The table below lists the formation energy and lattice parameter a of 6 crystals with the half-Heusler structure, calculated with HSE06 in VASP 6.6.1.

```
crystal  formation energy (eV/atom)  a (Å)
NbRuP                        −0.812  5.782
NbRuAs                       −0.743  5.897
ZrIrAs                       −1.186  6.098
NbRuSb                       −0.669  6.120
NbRuBi                       −0.276  6.231
MgCdGe                       −0.118  6.438
```

In general, the lattice parameter a is larger where the formation energy is higher, with some exceptions. The tendency does not hold for NbRuP and ZrIrAs: with −0.812 eV/atom the formation energy of NbRuP is higher than the −1.186 eV/atom of ZrIrAs, while the lattice parameter a of NbRuP, 5.782 Å, is smaller than that of ZrIrAs, 6.098 Å.

Along the series NbRuP 5.782 Å, NbRuAs 5.897 Å, NbRuSb 6.120 Å, NbRuBi 6.231 Å, in which a single element is exchanged for the one below it in its group, the lattice parameter a becomes larger at each step. The largest lattice parameter a in the table belongs to MgCdGe (6.438 Å), the smallest to NbRuP (5.782 Å).